## Crystals of three elements and their computed effective hole mass and minimum direct gap

For 9 crystals of three elements, we calculated effective hole mass and minimum direct gap with r2SCAN as implemented in the unnamed code, and the results are collected below. Before these calculations, the crystal structures were relaxed with a different method, PBE.

```json
[
  {"crystal": "LuAl3O6 (R3)", "hole mass (mₑ)": 2.47, "minimum direct gap (eV)": 5.7},
  {"crystal": "K5LiS6 (Amm2)", "hole mass (mₑ)": 2.19, "minimum direct gap (eV)": 2.0},
  {"crystal": "Hf3Ge3N8 (P-6)", "hole mass (mₑ)": 1.36, "minimum direct gap (eV)": 1.9},
  {"crystal": "Si2SnC3 (Cm)", "hole mass (mₑ)": 0.44, "minimum direct gap (eV)": 1.6},
  {"crystal": "Ga2CdTe4 (I-4)", "hole mass (mₑ)": 0.26, "minimum direct gap (eV)": 1.5},
  {"crystal": "Sc7InN8 (C2/m)", "hole mass (mₑ)": 0.47, "minimum direct gap (eV)": 1.5},
  {"crystal": "OsAsP (Pmn2_1)", "hole mass (mₑ)": 1.03, "minimum direct gap (eV)": 1.2},
  {"crystal": "Si4PbC5 (R3m)", "hole mass (mₑ)": 0.60, "minimum direct gap (eV)": 1.2},
  {"crystal": "Al5Sb2P3 (R3m)", "hole mass (mₑ)": 0.30, "minimum direct gap (eV)": 0.8}
]
```

For the effective hole mass, the extremes are LuAl3O6 (2.47 mₑ) and Ga2CdTe4 (0.26 mₑ). As a rule, crystals with a larger minimum direct gap here also have a larger effective hole mass, though not every pair follows it. The tendency does not hold for Si2SnC3 compared with OsAsP. Although the minimum direct gap of Si2SnC3 is larger, at 1.6 eV against 1.2 eV, its effective hole mass of 0.44 mₑ is smaller than the 1.03 mₑ of OsAsP.